Values of minimum direct gaps calculated for crystals of two elements

Calculations with GLLB-SC, carried out in GPAW, provided the minimum direct gaps of the 10 crystals of two elements given in the table. The structures used here were obtained from a previous relaxation with PBEsol. Mean atomic masses were obtained from the chemical formulas rather than from the calculations.

```
crystal  structure  mean atomic mass (u)  minimum direct gap (eV)
SiC           Amm2                    20                     0.79
NaS          P-62m                    28                     2.94
GeO2          Pbcn                    35                     3.81
WO3         P6/mmm                    58                     2.82
RbCl     rock salt                    60                     9.76
SiSe2           Cc                    62                     3.52
HfO2      P2_12_12                    70                     6.74
KI       rock salt                    83                     7.35
ZnTe        P6_422                    96                     0.92
Ag2Se         Cmcm                    98                     1.10
```

For the crystals in the table, the mean atomic mass gives no clear indication of the minimum direct gap. The minimum direct gap is largest for RbCl (9.76 eV) and smallest for SiC (0.79 eV).